This table gives calculated values of the longitudinal speed of sound and estimated Vickers hardness for 17 crystals that contain aluminium, with every calculation done in SevenNet at the SevenNet-l3i5 level.

```
crystal,structure,longitudinal speed of sound (km/s),estimated Vickers hardness (GPa)
Al3Ga3PN5,P1,7.4,10.79
GaAlP2,P-4m2,6.5,6.14
Al2Ga4P3N3,P3m1,6.0,6.10
AlGa2P2N,Imm2,5.9,5.91
AlGa5P5N,Cm,5.8,5.91
Al4AsP3,Amm2,7.1,5.81
AlBAs2,R3m,5.3,5.00
Al10GaInAs12,Amm2,5.2,4.61
Al3GaInAs5,Cm,4.8,4.44
Al5GaSbAs5,Pm,5.0,4.39
AlGa4InAs6,P3m1,4.3,4.16
AlIn3As3P,Amm2,4.4,4.14
Al2In4As5P,Cm,4.4,3.89
Al2SbAs,P3m1,4.7,3.50
Al5GaSb3As3,Pm,4.7,3.49
Al3InSb3As,R3m,4.0,2.57
AlGa2In2Sb5,P1,3.3,2.38
```

The longitudinal speed of sound and the estimated Vickers hardness appear to be linked, since a higher longitudinal speed of sound generally comes with a higher estimated Vickers hardness in this set. Not all crystals fit this pattern, as the case of Al5GaSb3As3 and AlGa4InAs6 shows: the longitudinal speed of sound of Al5GaSb3As3 is higher (4.7 km/s against 4.3 km/s), while its estimated Vickers hardness is lower (3.49 GPa against 4.16 GPa). Taking only the 7 crystals that contain indium, the mean longitudinal speed of sound is 4.3 km/s, while for the remaining crystals it is 5.8 km/s.